**Crystals of three elements: minimum optical phonon frequency, maximum zone-centre phonon frequency without LO shift and mean nearest-neighbour distance**

This table shows the minimum optical phonon frequency, maximum zone-centre phonon frequency without LO shift and mean nearest-neighbour distance of 12 crystals of three elements. None of the values is measured: all were calculated in GPAW 26.7.0 with PBEsol.

```
crystal,structure,min. optical phonon at Γ (cm⁻¹),"max. phonon at Γ, no LO shift (cm⁻¹)",mean nearest-neighbour distance (Å)
BAsO4,I-4,205.5,937.55,1.5132
Sn2PbC3,P3m1,66.8,635.88,2.1870
Zr2HfN3,P-3m1,127.3,530.69,2.2541
TaMoN2,P4/mmm,-323.4,484.42,2.1594
SrAl2Ga2,C2/m,48.0,390.99,2.7435
MgCuP,Pnma,76.5,337.78,2.4501
Mg3Te2Se,I-4m2,45.7,294.10,2.6888
TaPtSi,half-Heusler,170.1,247.12,2.5769
Au2GeSe3,Cm,-76.0,244.09,2.4774
Ti2HgSn,Pmmm,76.3,240.33,2.9341
LiInCl2,P4/mmm,-133.9,218.37,2.9488
Zn4GeBr4,P-43m,-134.7,210.08,2.6271
```

Among the crystals in the table, LiInCl2 has the largest mean nearest-neighbour distance (2.9488 Å), and BAsO4 has the smallest mean nearest-neighbour distance (1.5132 Å). There is a tendency in the table for the mean nearest-neighbour distance to be smaller where the maximum zone-centre phonon frequency without LO shift is higher. SrAl2Ga2 and Au2GeSe3 are one example that goes against this tendency. SrAl2Ga2 has the higher maximum zone-centre phonon frequency without LO shift (390.99 cm⁻¹ against 244.09 cm⁻¹), but its mean nearest-neighbour distance is larger: 2.7435 Å against 2.4774 Å. A negative entry in this phonon table should be read as an imaginary frequency. Where such a frequency appears, the structure is not stable in the form shown.